### Values of volume per atom and density across crystals that contain vanadium

We ran rev-vdW-DF2 calculations in VASP on 10 crystals that contain vanadium and collected their volume per atom and density in the table below. We list the mean atomic mass for reference only, since it comes from the formula and not from the calculations.

\begin{tabular}{lrrrr}
\hline
crystal & structure & volume per atom (Å³) & mean atomic mass (u) & density (g/cm³) \\
\hline
TaVW2S8 & Imm2 & 18.130 & 71.3 & 6.53 \\
VMoSn2Se8 & P2/m & 23.248 & 84.7 & 6.05 \\
VWP2I2 & P-6m2 & 21.886 & 91.8 & 6.96 \\
TaVN2 & P-6 & 10.303 & 65.0 & 10.47 \\
V2WMoTe8 & Pmm2 & 24.888 & 116.9 & 7.80 \\
VSe4 & C2/c & 22.709 & 73.4 & 5.36 \\
TiVSe3S & P3m1 & 19.945 & 61.3 & 5.10 \\
V4Te5Se3 & P3m1 & 23.338 & 89.9 & 6.40 \\
NbV3C4 & Pm-3m & 9.561 & 36.7 & 6.38 \\
VPtS4 & P-3m1 & 18.070 & 62.4 & 5.73 \\
\hline
\end{tabular}

The mean atomic mass and the volume per atom mostly rise together here, with a few crystals out of step. An exception to watch for is VWP2I2. Its mean atomic mass of 91.8 u is above the 84.7 u of VMoSn2Se8, and still its volume per atom (21.886 Å³) is smaller than that of VMoSn2Se8 (23.248 Å³). A further exception comes from comparing TaVN2 with TiVSe3S. For mean atomic mass, TaVN2 reaches 65.0 u and TiVSe3S reaches 61.3 u, so the mean atomic mass of TaVN2 is higher. Even so, the volume per atom of TaVN2 (10.303 Å³) is smaller than that of TiVSe3S (19.945 Å³). The largest volume per atom belongs to V2WMoTe8, with 24.888 Å³, and the smallest volume per atom to NbV3C4, with 9.561 Å³. The mean volume per atom is 22.310 Å³ among the 4 crystals that contain selenium and 17.140 Å³ among the rest.